Crystals that contain fluorine: volume per atom and density

The volume per atom and density in this table come from PBE calculations in the unnamed code and cover 9 crystals that contain fluorine. Mean atomic masses are not from the calculations but from the formulas.

<table>
<tr><th>crystal</th><th>mean atomic mass (u)</th><th>volume per atom (Å³)</th><th>density (g/cm³)</th></tr>
<tr><td>MgF (Cmcm)</td><td>21.7</td><td>15.68</td><td>2.3</td></tr>
<tr><td>TaCl3F (Immm)</td><td>61.3</td><td>27.41</td><td>3.7</td></tr>
<tr><td>Na4F3 (P-43m)</td><td>21.3</td><td>20.94</td><td>1.7</td></tr>
<tr><td>LiAlF4 (P4/mmm)</td><td>18.3</td><td>13.26</td><td>2.3</td></tr>
<tr><td>CaF (Cmmm)</td><td>29.5</td><td>23.15</td><td>2.1</td></tr>
<tr><td>La2SiF (P4/nmm)</td><td>81.2</td><td>31.41</td><td>4.3</td></tr>
<tr><td>V3F (Cu3Au type)</td><td>43.0</td><td>12.84</td><td>5.6</td></tr>
<tr><td>NaF (rock salt)</td><td>21.0</td><td>12.99</td><td>2.7</td></tr>
<tr><td>PbF2 (anatase)</td><td>81.7</td><td>24.25</td><td>5.6</td></tr>
</table>

Crystals with a higher density mostly have a higher mean atomic mass as well, though not in every case. One case against the trend: for NaF the density is 2.7 g/cm³ and the mean atomic mass is 21.0 u, for CaF the density is 2.1 g/cm³ and the mean atomic mass is 29.5 u. The higher density here comes with the lower mean atomic mass. Although the atoms of CaF are heavier than those of NaF, CaF has the lower density, because its volume per atom is larger (23.15 Å³ against 12.99 Å³). Since density is mean atomic mass divided by volume per atom, this fully accounts for it.